Below are the change in volume per atom, distance to the site's neighbours and substitution energy of 8 titanium-doped crystals. Every value was computed with PET-OMAD-S using UPET.

```
crystal,crystal structure,defect,change in volume (%),mean distance to neighbours (Å),substitution energy (eV)
ZrBeB,P-6m2,"Ti-doped, cell of 24 atoms",-2.028,2.5559,0.36
Cu3SbSe4,I-42m,"Ti-doped, cell of 32 atoms",-1.778,2.4220,-2.20
YScGaAu,P-43m,"Ti-doped, cell of 32 atoms",-1.746,2.7515,0.82
ZrHfCN,R3m,"Ti-doped, cell of 28 atoms",-1.397,2.2497,0.41
ScInN2,P4/mmm,"Ti-doped, cell of 32 atoms",-1.049,2.1812,0.84
ZrSiS,P4/nmm,"Ti-doped, −2.4% biaxial strain in the (001) plane, cell of 24 atoms",-0.907,2.6525,0.73
HfW2,cubic Laves,"Ti-doped, cell of 24 atoms",-0.719,3.1442,0.64
TaNbC2,P3m1,"Ti-doped, cell of 48 atoms",-0.381,2.1965,-0.87
```

The substitution energy ranges from -2.20 eV for Ti-doped Cu3SbSe4 up to 0.84 eV for Ti-doped ScInN2. Across these crystals, the change in volume per atom and the substitution energy do not appear to be related in any obvious way. Ti-doped Cu3SbSe4 and Ti-doped YScGaAu have almost the same change in volume per atom (-1.778 % and -1.746 %), but their substitution energy differs clearly: -2.20 eV against 0.82 eV. For the defect energies, the defects are neutral and the pure elements serve as the source and sink of atoms.